# Crystals of space group P3m1: band gaps

The following table collects the calculated band gaps of 10 crystals of space group P3m1. The calculations were carried out in GPAW at the LDA level. The geometries on which these values rest were obtained by relaxation with PBE. The column of mean atomic masses does not derive from the calculations. It follows from the composition given by the formula.

```
crystal     mean atomic mass (u)  band gap (eV)
SiC                        20.05           0.95
ZnGeO2                     42.50           0.44
LaFeO3                     48.55           0.35
GaInN2                     53.14           0.22
GaInP2                     61.62           0.34
MnCuSe2                    69.11           0.00
GeSn2C                     80.52           0.00
GaInAs2                    83.60           0.00
ZnSiSb2                    84.25           0.00
Cu2AgAuSn4                113.35           0.00
```

In the series GaInN2 0.22 eV, GaInP2 0.34 eV, GaInAs2 0.00 eV, a single element is replaced by the next one down its group, but the band gap does not change in one direction throughout. A higher mean atomic mass goes, as a rule, with a smaller band gap. An exception is GaInP2 compared with GaInN2. Although GaInP2 has the higher mean atomic mass, 61.62 u against 53.14 u, its band gap of 0.34 eV is larger than the 0.22 eV of GaInN2.